Calculated ionisation energy, surface energy relative to the bulk and H2, band gap and electron affinity for 9 films with (110) faces. Method PBE, program GPAW.

| crystal | crystal structure | film | ionisation energy (eV) | surface energy against bulk and H2 (J/m²) | band gap (eV) | electron affinity (eV) |
|---|---|---|---|---|---|---|
| GeSn(110) | zinc blende | 8.8 Å, H-capped | 4.5 | 0.42 | 0.578 | 4.0 |
| Si2Sn(110) | Imma | 9.7 Å, H-capped | 4.8 | 0.13 | 1.179 | 3.6 |
| SiSn(110) | zinc blende | 10.7 Å, H-capped | 4.6 | 0.28 | 0.958 | 3.6 |
| SiGe2Sn(110) | I-42d | 8.3 Å, H-capped | 4.6 | 0.34 | 1.016 | 3.6 |
| Ge(110) | Ia-3 | 5.0 Å, H-capped | 4.9 | 0.35 | 1.327 | 3.6 |
| SiGe(110) | zinc blende | 15.8 Å, H-capped | 4.5 | 0.23 | 0.918 | 3.6 |
| SiC(110) | zinc blende | 4.6 Å, H-capped | 5.2 | -0.09 | 2.711 | 2.5 |
| SnC(110) | zinc blende | 3.6 Å, H-capped | 5.0 | -0.26 | 2.880 | 2.1 |
| C(110) | diamond | 5.0 Å, H-capped | 3.5 | -0.81 | 2.354 | 1.2 |

- In most rows a higher surface energy relative to the bulk and H2 goes with a larger electron affinity.
- Crystals that contain carbon: 3, mean surface energy relative to the bulk and H2 -0.39 J/m². All others: mean 0.29 J/m².
- Of all entries, GeSn(110) has the highest surface energy relative to the bulk and H2 and C(110) the lowest (0.42 J/m² and -0.81 J/m²).